# Computed volume per atom, band gap, density and formation energy for a set of crystals that contain oxygen

For 16 crystals that contain oxygen, the volume per atom, band gap, density and formation energy were calculated with r2SCAN. The program used was VASP 6.6.1. The table below shows the results.

| crystal | volume per atom (Å³) | band gap (eV) | density (g/cm³) | formation energy (eV/atom) |
|---|---|---|---|---|
| VInAg2O5 (P4mm) | 13.3 | 0.000 | 6.40 | −1.1998 |
| V4P2O (P-6m2) | 13.0 | 0.000 | 5.16 | −0.8972 |
| LaAgTeO (P3m1) | 26.0 | 0.000 | 6.24 | −1.6900 |
| ScNb2VO8 (C222) | 12.7 | 0.000 | 4.46 | −3.0712 |
| ZnIn2GeO6 (P-6m2) | 12.0 | 0.000 | 6.42 | −1.6660 |
| La3TiBi2O9 (Cmmm) | 15.2 | 0.000 | 7.48 | −2.4238 |
| Na3InO2 (Pmmm) | 17.0 | 0.000 | 3.52 | −1.0672 |
| ScCuSn2O6 (Amm2) | 13.1 | 0.429 | 5.61 | −1.7602 |
| W2SiGeO8 (Imm2) | 9.9 | 0.581 | 8.34 | −2.0536 |
| CdCu2WO4 (I4mm) | 15.9 | 0.620 | 6.35 | −0.9392 |
| SrZr2SnO6 (Cmmm) | 13.9 | 2.633 | 5.77 | −3.1038 |
| WPbO4 (I4_1/a) | 15.1 | 3.570 | 8.34 | −2.0889 |
| Ca2SiO4 (P6_3mc) | 13.8 | 3.864 | 2.96 | −3.1173 |
| SrHfO3 (Cmcm) | 13.6 | 4.563 | 7.68 | −3.7463 |
| BaSrHfSnO6 (F-43m) | 14.0 | 4.865 | 7.35 | −3.1300 |
| NaTaO3 (R-3) | 12.8 | 5.173 | 6.53 | −2.8989 |

Knowing the volume per atom of a crystal in this table does not tell us much about its density. The density of a crystal follows from two numbers: the mean atomic mass and the volume per atom. Their ratio, in u per Å³, times 1.6605 is the density in g/cm³. Among these crystals, the volume per atom ranges from 9.9 Å³ for W2SiGeO8 to 26.0 Å³ for LaAgTeO.